The table below lists the lattice parameter a, band gap and density of 9 crystals of space group Pmm2 that contain oxygen. All values were calculated with PBEsol in SIESTA.

```
crystal,a (Å),band gap (eV),density (g/cm³)
CsGaSeO,3.411,0.000,4.924
LaCoSO2,3.414,0.000,5.973
WSnO5,3.822,0.224,6.398
Ca2TaBiO6,3.890,1.549,5.721
Na2TaNbO6,3.938,1.795,5.605
Sr2TaBiO6,3.981,1.747,6.568
Sr2NbBiO6,3.994,1.317,5.738
ZrTiPb2O6,4.021,2.326,7.975
SrZr2PbO6,4.114,3.235,6.668
```

Among these crystals, the density is highest for ZrTiPb2O6 and lowest for CsGaSeO, with values of 7.975 g/cm³ and 4.924 g/cm³ respectively. In most cases, a crystal whose density is higher also has a lattice parameter a that is larger. Not every crystal fits this picture. For LaCoSO2 the density is 5.973 g/cm³, which is higher than the 5.605 g/cm³ of Na2TaNbO6, but for Na2TaNbO6 the lattice parameter a is 3.938 Å, and that of LaCoSO2, 3.414 Å, is smaller.

One should keep in mind that PBEsol usually underestimates band gaps compared with measurement.